For this exercise I calculated the density, formation energy and mean nearest-neighbour distance of 11 crystals that contain niobium with PET-OMat-S, running UPET, and collected the results in the table below. I did not calculate the mean atomic mass. It comes directly from the chemical formula.

| crystal | structure | density (g/cm³) | mean atomic mass (u) | formation energy (eV/atom) | mean nearest-neighbour distance (Å) |
|---|---|---|---|---|---|
| ZrTi2NbB8 | Cmmm | 5.5 | 30.5 | −0.936 | 1.98 |
| Nb4GaSe8 | F-43m | 6.0 | 82.5 | −0.808 | 2.52 |
| Nb2InCoS2 | Pm | 7.0 | 70.6 | −0.438 | 2.36 |
| NbCoSn | half-Heusler | 8.4 | 90.2 | −0.314 | 2.59 |
| Nb2Ni3Ag | R-3m | 9.1 | 78.3 | 0.097 | 2.59 |
| Hf2TiNb2N5 | R3m | 9.9 | 66.1 | −1.470 | 2.20 |
| NbRh | P4/mmm | 10.2 | 97.9 | −0.390 | 2.81 |
| Nb2NiWMo4 | P4/mmm | 10.6 | 101.5 | 0.074 | 2.74 |
| Nb5W3 | Cmm2 | 12.1 | 127.0 | −0.016 | 2.79 |
| Ta2NbW3C6 | Cm | 13.5 | 89.9 | −0.215 | 2.22 |
| NbW3CN3 | P3m1 | 13.6 | 87.3 | −0.403 | 2.19 |

The formation energy ranges from −1.470 eV/atom for Hf2TiNb2N5 up to 0.097 eV/atom for Nb2Ni3Ag. On the whole, mean atomic mass rises with formation energy in this table, though not in every case.

There are exceptions, such as Nb2Ni3Ag and NbRh: Nb2Ni3Ag has the higher formation energy (0.097 eV/atom against −0.390 eV/atom), yet its mean atomic mass is lower (78.3 u against 97.9 u). If I take only the 4 crystals that contain tungsten, the mean formation energy is −0.140 eV/atom. Without them it is −0.608 eV/atom.